**Distance to the site's neighbours, substitution energy and change in volume per atom of germanium-doped crystals**

This section reports calculated distance to the site's neighbours, substitution energy and change in volume per atom for 15 germanium-doped crystals. All values come from PET-MAD-S 1.6 calculations carried out in UPET.

```
crystal     crystal structure                      defect  mean distance to neighbours (Å)  substitution energy (eV)  change in volume (%)
Sb                       R-3m  Ge-doped, cell of 32 atoms                             3.10                      0.37                 −0.84
Ga5SbAs4                  R3m  Ge-doped, cell of 30 atoms                             2.42                      1.00                 −0.06
Al2Ga2SiO8               C2/m  Ge-doped, cell of 26 atoms                             1.78                      2.52                  0.13
TiTaSi2                  Immm  Ge-doped, cell of 32 atoms                             2.90                      0.11                  0.97
Ti6Al16Ir7              Fm-3m  Ge-doped, cell of 29 atoms                             2.64                      0.30                 −0.07
AlGa2Sb2As               P2_1  Ge-doped, cell of 24 atoms                             2.66                      0.76                  0.36
GaB2P3                   P3m1  Ge-doped, cell of 24 atoms                             2.02                      1.69                 −0.15
Ni2CuSn                  Amm2  Ge-doped, cell of 32 atoms                             2.57                     −0.13                 −1.50
Ga2SbAs                   R3m  Ge-doped, cell of 28 atoms                             2.45                      0.81                 −0.26
In2SbAs                   R3m  Ge-doped, cell of 28 atoms                             2.59                      0.79                 −1.58
V6SiAs                   Pm-3  Ge-doped, cell of 32 atoms                             2.64                      0.65                  0.26
Al2InSb3                   Cm  Ge-doped, cell of 24 atoms                             2.73                      0.96                  0.11
AlNi                CsCl type  Ge-doped, cell of 32 atoms                             2.47                      1.30                  0.28
B2PN                     P3m1  Ge-doped, cell of 36 atoms                             1.97                      2.96                  0.48
Ta5Si3                 I4/mcm  Ge-doped, cell of 32 atoms                             2.61                      0.77                  0.41
```

Taken as a whole, the table suggests that a lower substitution energy usually accompanies a larger distance to the site's neighbours. One departure from the trend involves Ge-doped Al2InSb3 and Ge-doped Ni2CuSn. The distance to the site's neighbours is 2.73 Å for Ge-doped Al2InSb3 and 2.57 Å for Ge-doped Ni2CuSn, whereas the substitution energy is 0.96 eV and −0.13 eV respectively, so the substitution energy of Ge-doped Al2InSb3 is higher despite its larger distance to the site's neighbours. The highest substitution energy in the table belongs to Ge-doped B2PN (2.96 eV). The lowest substitution energy belongs to Ge-doped Ni2CuSn (−0.13 eV).